Crystals of space group P2/m that contain nitrogen: Debye temperature, lattice parameter b and Poisson's ratio

I ran PET-OMat-S+D3(BJ) calculations in UPET for 10 crystals of space group P2/m that contain nitrogen, and the table collects their Debye temperature, lattice parameter b and Poisson's ratio.

<table>
<tr><th>crystal</th><th>elastic Debye temperature (K)</th><th>b (Å)</th><th>Poisson's ratio</th></tr>
<tr><td>Sc5AlN6</td><td>894.38</td><td>3.121</td><td>0.206</td></tr>
<tr><td>YAl2InN4</td><td>682.12</td><td>3.137</td><td>0.240</td></tr>
<tr><td>Sc3AlIn2N6</td><td>701.49</td><td>3.156</td><td>0.221</td></tr>
<tr><td>ScAlIn2N4</td><td>607.80</td><td>3.176</td><td>0.263</td></tr>
<tr><td>Sc7InN8</td><td>793.11</td><td>3.188</td><td>0.209</td></tr>
<tr><td>Sc2AlIn3N6</td><td>600.87</td><td>3.203</td><td>0.250</td></tr>
<tr><td>YScAlInN4</td><td>625.95</td><td>3.232</td><td>0.256</td></tr>
<tr><td>Y2ScAlN4</td><td>674.64</td><td>3.239</td><td>0.239</td></tr>
<tr><td>YSc2InN4</td><td>640.48</td><td>3.283</td><td>0.235</td></tr>
<tr><td>Y3Sc2InN6</td><td>617.14</td><td>3.341</td><td>0.228</td></tr>
</table>

Sorting by Debye temperature puts the crystals roughly, but not exactly, in order of falling Poisson's ratio. YAl2InN4 does not fit the trend. Compared with Y3Sc2InN6, its Debye temperature is higher (682.12 K against 617.14 K), while its Poisson's ratio is higher (0.240 against 0.228). Of all entries, ScAlIn2N4 has the highest Poisson's ratio, at 0.263, and Sc5AlN6 has the lowest, at 0.206.